The effective electron mass and band gap of crystals that contain oxygen

For 9 crystals that contain oxygen, the effective electron mass and band gap come from calculations with PBE+D3 in Quantum ESPRESSO 7.5. The table collects them. The structures used here were relaxed with PBEsol before these calculations were made. Unlike the other columns, the mean atomic mass was not calculated. It is taken from the formula.

| crystal | electron mass (mₑ) | band gap (eV) | mean atomic mass (u) |
|---|---|---|---|
| Li5PO (F-43m) | 0.16 | 0.7 | 12 |
| Si2CO6 (C222) | 0.55 | 6.1 | 18 |
| Mg2SiO4 (spinel) | 0.39 | 5.1 | 20 |
| Li5SbO (F-43m) | 0.13 | 0.8 | 25 |
| Mg2SnO4 (spinel) | 0.27 | 2.1 | 33 |
| Al2GaInO6 (R3) | 0.30 | 3.3 | 33 |
| SrO2 (Cmcm) | 1.09 | 2.6 | 40 |
| BaSrO4 (Amm2) | 1.03 | 2.4 | 48 |
| KLaSn2O6 (I-42m) | 0.33 | 1.7 | 51 |

At the top of the range in effective electron mass is SrO2, with 1.09 mₑ. At the bottom is Li5SbO, with 0.13 mₑ. In general, a larger effective electron mass goes with a larger band gap. SrO2 and Si2CO6 break the tendency. With 1.09 mₑ, SrO2 has a larger effective electron mass than Si2CO6, which has 0.55 mₑ. Yet the band gap of SrO2, 2.6 eV, is smaller than that of Si2CO6, 6.1 eV.